**Films with (010) faces: calculated ionisation energy and band gap**

Calculations with PBE+D4 in CP2K 2026.2 yielded the ionisation energy and band gap of 11 films with (010) faces, which are listed below. All structures used here were relaxed beforehand with PBEsol.

```
crystal	crystal structure	film	ionisation energy (eV)	band gap (eV)
CsCNO(010)	Pnma	9.6 Å	5.462	4.4
KLaC2O6(010)	Cm	10.4 Å	6.207	4.4
Cs2BrClO6(010)	Cm	12.8 Å	6.473	4.1
Na2CuF4(010)	P2_1/c	4.6 Å	5.902	3.0
Si2N2O(010)	Cmc2_1	5.5 Å	6.385	2.6
Al2InAs2P(010)	Cm	4.1 Å	5.502	1.9
Au2S3(010)	Fdd2	3.5 Å	5.334	1.6
BaGa2As2(010)	P2_1/c	19.7 Å	3.521	0.9
AlGa3Sb4(010)	Cm	8.7 Å	4.567	0.6
Al2In3As4N(010)	R3m	6.0 Å	5.023	0.4
LaSi(010)	Pnma	4.0 Å	2.489	0.2
```

For CsCNO(010) and Al2InAs2P(010), the ionisation energy is almost equal (5.462 eV and 5.502 eV), but the band gap is 4.4 eV and 1.9 eV, respectively. There is a tendency for the band gap to increase along with the ionisation energy: crystals with a higher ionisation energy mostly have a larger band gap. An exception is Si2N2O(010): its ionisation energy (6.385 eV) is higher than that of CsCNO(010) (5.462 eV), yet its band gap (2.6 eV) is smaller than that of CsCNO(010) (4.4 eV). Separating the 4 crystals that contain oxygen from the others gives mean values of the band gap of 3.9 eV and 1.2 eV, respectively.